For 10 crystals of four elements, the mean nearest-neighbour distance, band gap and density were calculated with r2SCANh using VASP and are given below.

| crystal | structure | mean nearest-neighbour distance (Å) | band gap (eV) | density (g/cm³) |
|---|---|---|---|---|
| Sr2NbAlO6 | Fm-3m | 2.0825 | 4.3 | 5.543 |
| NbAlPb2O6 | Fm-3m | 2.0990 | 3.8 | 8.741 |
| Li2CdSnS4 | I-42m | 2.4232 | 3.1 | 3.435 |
| LiAgB2S4 | I-4 | 2.0768 | 3.0 | 3.563 |
| NaGa2AgSe4 | I-4 | 2.4905 | 2.1 | 4.755 |
| Sc2AgAsSe2 | I-4m2 | 2.5998 | 1.9 | 4.287 |
| CdCu2SiTe4 | I-42m | 2.5867 | 1.3 | 5.788 |
| CdCu2SnS4 | I-42m | 2.3595 | 1.0 | 4.769 |
| In2AgAsSe2 | I-4m2 | 2.6261 | 0.6 | 5.628 |
| CdAu2SiTe4 | I-42m | 2.6264 | 0.4 | 7.107 |

CdAu2SiTe4 shows the largest mean nearest-neighbour distance in the table, 2.6264 Å, while LiAgB2S4 shows the smallest, 2.0768 Å. The band gap and the mean nearest-neighbour distance tend to run in opposite directions: a larger band gap usually comes with a smaller mean nearest-neighbour distance. NbAlPb2O6 and LiAgB2S4 run against this tendency. The band gap is 3.8 eV for NbAlPb2O6 and 3.0 eV for LiAgB2S4, but the mean nearest-neighbour distance of NbAlPb2O6, 2.0990 Å, is larger than that of LiAgB2S4, 2.0768 Å.